# Table of maximum atomic spin moment and gap between filled and empty levels for point defects in crystals that contain silicon

This table summarises the maximum atomic spin moment and gap between filled and empty levels of 7 point defects in crystals that contain silicon. Each value comes from a DD-r2SCANH calculation run in the unnamed plane-wave code. Before these calculations, all structures had been relaxed with r2SCAN.

\begin{tabular}{lrrrr}
\hline
crystal & crystal structure & defect & max. spin moment of an atom (μB) & gap between filled and empty levels (eV) \\
\hline
HfSiO4 & I4\_1/amd & Ru-doped, cell of 48 atoms & 2.8 & 4.28 \\
ZrSiO4 & I4\_1/amd & V-doped, cell of 48 atoms & 0.8 & 4.00 \\
SiO2 & rutile & Au-doped, cell of 48 atoms & 0.5 & 3.82 \\
MgSiO3 & Cmcm & 25\% Bi & 0.5 & 3.46 \\
MgSiP2 & I-42d & Ge-doped, cell of 40 atoms & 0.3 & 1.40 \\
SiS2 & I-42d & Bi-doped, cell of 48 atoms & 0.2 & 1.41 \\
CdCuAgSiTe4 & I-4 & Bi-doped, cell of 40 atoms & 0.1 & 0.50 \\
\hline
\end{tabular}

The gap between filled and empty levels and the maximum atomic spin moment broadly move together: crystals with a larger gap between filled and empty levels mostly show a larger maximum atomic spin moment. Compare Bi-doped SiS2 with Ge-doped MgSiP2: the former has the larger gap between filled and empty levels, at 1.41 eV against 1.40 eV, but its maximum atomic spin moment of 0.2 μB is smaller than the 0.3 μB of Ge-doped MgSiP2.